Comparing mean nearest-neighbour distance and density in crystals that contain magnesium

The table below collects the mean nearest-neighbour distance and density for 8 crystals that contain magnesium, computed with MACE-MPA-0+D3(BJ) in MACE. One column doesn't come from the calculations at all. The mean atomic mass follows directly from each formula.

```
crystal            mean atomic mass (u)  mean nearest-neighbour distance (Å)  density (g/cm³)
MgSnO2 (Imma)                      43.8                               2.0555            4.494
MgZnSe2 (P-6m2)                    61.9                               2.5158            4.441
MgCdTe2 (P-4m2)                    98.0                               2.7956            4.766
Mg3Zn3SeO5 (R32)                   35.7                               2.0155            4.520
MgAl2SnO6 (P-3m1)                  29.3                               1.8912            4.364
SrMgTi2O6 (Fm-3m)                  30.4                               2.0963            4.344
La2MgO4 (I4/mmm)                   52.3                               2.1227            6.461
MgZnO2 (Pmma)                      30.4                               1.9932            4.472
```

Of all the crystals here, MgCdTe2 gives the largest mean nearest-neighbour distance, 2.7956 Å, and MgAl2SnO6 the smallest mean nearest-neighbour distance, 1.8912 Å. Most of the time, the crystal with the larger mean nearest-neighbour distance is also the one with the higher mean atomic mass. Take SrMgTi2O6 and Mg3Zn3SeO5, though. The mean nearest-neighbour distance of SrMgTi2O6 is larger, 2.0963 Å to 2.0155 Å, but its mean atomic mass, at 30.4 u, is lower than the 35.7 u of Mg3Zn3SeO5.